## Ionisation energy, band gap and electron affinity for a set of films with (110) faces: calculated values

This section reports calculated ionisation energy, band gap and electron affinity for 11 films with (110) faces. All values were obtained with HSE06@PBE as implemented in GPAW. The atomic positions and cell parameters were fixed at the result of a preceding relaxation with PBEsol.

| crystal | crystal structure | film | ionisation energy (eV) | band gap (eV) | electron affinity (eV) |
|---|---|---|---|---|---|
| Ca3BN3(110) | P4/mmm | 12.5 Å | 3.405 | 1.68 | 1.73 |
| C(110) | diamond | 20.1 Å, H-capped | 3.502 | 2.67 | 0.83 |
| YAl2N3(110) | Cmc2_1 | 15.0 Å | 4.571 | 3.17 | 1.40 |
| SrTe(110) | rock salt | 14.0 Å | 4.625 | 2.29 | 2.33 |
| Ga2SbAs(110) | – | 8 Å, Sb at the surface | 4.722 | 1.09 | 3.64 |
| GaAlAs2(110) | Pmn2_1 | 10.8 Å | 5.232 | 1.48 | 3.75 |
| SnC(110) | zinc blende | 3.6 Å, H-capped | 5.492 | 3.86 | 1.63 |
| SiC(110) | zinc blende | 12.3 Å, H-capped | 5.685 | 2.75 | 2.94 |
| LiI(110) | rock salt | 10.5 Å | 6.279 | 4.46 | 1.82 |
| TaBiO4(110) | I4_1/amd | 5.3 Å | 8.509 | 4.62 | 3.88 |
| Cs2SiF6(110) | Fm-3m | 9.4 Å | 9.693 | 8.54 | 1.16 |

The highest ionisation energy in the table belongs to Cs2SiF6(110) (9.693 eV), the lowest to Ca3BN3(110) (3.405 eV). A larger band gap mostly goes together with a higher ionisation energy in this table. Not every pair follows the trend, however. C(110) has a larger band gap than Ga2SbAs(110), with 2.67 eV compared with 1.09 eV, but its ionisation energy of 3.502 eV is lower than the 4.722 eV of Ga2SbAs(110).